### Electronic permittivity, static permittivity and mean nearest-neighbour distance of crystals that contain sulfur

This table holds electronic permittivity, static permittivity and mean nearest-neighbour distance for 10 crystals that contain sulfur. The values come from PBEsol calculations in the unnamed code.

| crystal | electronic relative permittivity | static relative permittivity | mean nearest-neighbour distance (Å) |
|---|---|---|---|
| Mg3SeS2 (Cmcm) | 5.949 | 14.6 | 2.60 |
| MgS (NiAs type) | 5.571 | 13.6 | 2.60 |
| MgCdSeS (Pmm2) | 5.522 | 8.4 | 2.50 |
| Ca2AlAgS4 (I-42m) | 4.829 | 7.5 | 2.41 |
| GaAgSnS4 (I-4) | 7.312 | 10.3 | 2.34 |
| AlGaAg2S4 (I-4) | 6.780 | 9.2 | 2.33 |
| ZnCu2SiS4 (Pmn2_1) | 7.692 | 9.7 | 2.19 |
| ZnBeS2 (R3m) | 5.728 | 8.3 | 2.15 |
| Na4SeSO8 (F222) | 2.394 | 6.4 | 1.79 |
| Ag2H6SeSO10 (P1) | 2.947 | 7.6 | 1.36 |

Ca2AlAgS4 (7.5) and Ag2H6SeSO10 (7.6) nearly match in static permittivity. In mean nearest-neighbour distance they differ clearly, 2.41 Å against 1.36 Å. As a rule, a higher static permittivity goes with a larger mean nearest-neighbour distance in this table. Compare ZnCu2SiS4 and Ca2AlAgS4: the static permittivity is 9.7 against 7.5, the mean nearest-neighbour distance 2.19 Å against 2.41 Å, so ZnCu2SiS4 combines a higher static permittivity with a mean nearest-neighbour distance that is smaller.